Calculations with PW91 in VASP 6.6.1 gave the density of states near the Fermi level and work function for 14 films that contain carbon, which are tabulated below. The crystal structures had been relaxed with PBE before these calculations.

| crystal | crystal structure | film | DOS within 0.2 eV of the Fermi level (states/eV per atom) | work function (eV) |
|---|---|---|---|---|
| W3P2C(100) | – | 9 Å, C at the surface | 0.6 | 5.0 |
| Co2SeC(100) | Pmn2_1 | 4.2 Å | 1.0 | 5.0 |
| Si2GeC(11-20) | P3m1 | 5.2 Å | 0.5 | 5.0 |
| Si5C(11-20) | P3m1 | 7.2 Å | 0.2 | 4.9 |
| NbC(110) | zinc blende | 3.4 Å | 1.0 | 4.3 |
| Fe3C(100) | – | 8 Å, Fe at the surface | 1.0 | 4.2 |
| WMoC(11-20) | R3m | 7.5 Å | 0.7 | 4.2 |
| TiVC2(10-10) | R-3m | 5.2 Å | 0.6 | 4.1 |
| Zr3Ti2C5(010) | C2/m | 9.2 Å | 0.2 | 4.0 |
| TiMoC2(10-10) | R-3m | 3.5 Å | 0.6 | 3.9 |
| Ti2SiC(100) | Pmn2_1 | 8.9 Å | 0.4 | 3.9 |
| ZrHf2C3(10-10) | P-3m1 | 11.4 Å | 0.5 | 3.9 |
| ZrTaC2(110) | P4/mmm | 9.2 Å | 0.2 | 3.5 |
| Ti2C(11-20) | R-3m | 7.7 Å | 1.1 | 3.1 |

The density of states near the Fermi level and the work function did not follow each other in any evident way. The 5 crystals that contain titanium had a mean work function of 3.8 eV, compared with 4.4 eV for the others.